# Calculated density of states near the Fermi level and work function of films that contain ruthenium

Calculated with PBE in SIESTA, the density of states near the Fermi level and work function of 12 films that contain ruthenium are collected in the table below. The crystal structures had been relaxed with PBEsol before these calculations.

```
crystal,crystal structure,film,DOS within 0.2 eV of the Fermi level (states/eV per atom),work function (eV)
TiCuRu2(110),P4/mmm,6.5 Å,1.1,4.464
ZrRuP(001),Pnma,7.3 Å,0.9,2.951
Ta2NbRu3(110),P4/mmm,8.6 Å,0.6,4.181
IrRu(10-11),P-3m1,9.1 Å,1.3,4.672
AlGaNiRu(110),P4mm,8.4 Å,0.5,4.611
Ga2RhRu(110),Heusler,4.2 Å,1.2,4.521
Ru2SiC(100),P2_1,8.8 Å,0.5,4.194
Al4CuRu(100),P2_1/m,4.1 Å,0.7,4.177
Mg3Ru2(001),P4_132,6.9 Å,0.5,3.353
NiRuGe2(001),P2_1,9.5 Å,0.6,4.343
Al6Co2RhRu3(100),P2/m,12.4 Å,0.7,4.585
CoRu3(100),Imm2,4.0 Å,1.4,4.088
```

The largest work function in the table belongs to IrRu(10-11) (4.672 eV), the smallest to ZrRuP(001) (2.951 eV). There is no evident trend linking density of states near the Fermi level to work function in the data below. For Ga2RhRu(110) and Al6Co2RhRu3(100), work function is almost identical at 4.521 eV and 4.585 eV, whereas density of states near the Fermi level differs clearly, at 1.2 states/eV per atom and 0.7 states/eV per atom.